Calculated band gaps for crystals that contain oxygen

The following table gives the band gaps for 13 crystals that contain oxygen. These values come from G0W0@PBEsol calculations carried out in VASP 6.6.1. The calculations start from structures previously relaxed with PBE. The column of mean atomic mass is determined by the formula, not by the calculations.

| crystal | mean atomic mass (u) | band gap (eV) |
|---|---|---|
| BaSrTiSnO6 (F-43m) | 48.75 | 4.6 |
| HfO2 (Pca2_1) | 70.16 | 6.0 |
| ZnWO4 (P2/c) | 52.20 | 4.3 |
| TiSnPb2O6 (Pmm2) | 67.70 | 3.3 |
| NaO (P-62m) | 19.49 | 5.0 |
| SrTiO3 (Amm2) | 36.70 | 3.6 |
| CdSiO3 (R-3c) | 37.70 | 4.0 |
| LiCoO2 (R-3m) | 24.47 | 1.7 |
| ZrO2 (fluorite) | 41.07 | 4.8 |
| Y2Si2O7 (C2/m) | 31.45 | 6.9 |
| TiSiO4 (P-42_1m) | 23.32 | 3.4 |
| ZnO (zinc blende) | 40.69 | 1.6 |
| SnO2 (P6_222) | 50.24 | 3.7 |

The largest band gap in the set belongs to Y2Si2O7, at 6.9 eV, while ZnO has the smallest band gap, at 1.6 eV. The band gap and the mean atomic mass show no clear relation in this set.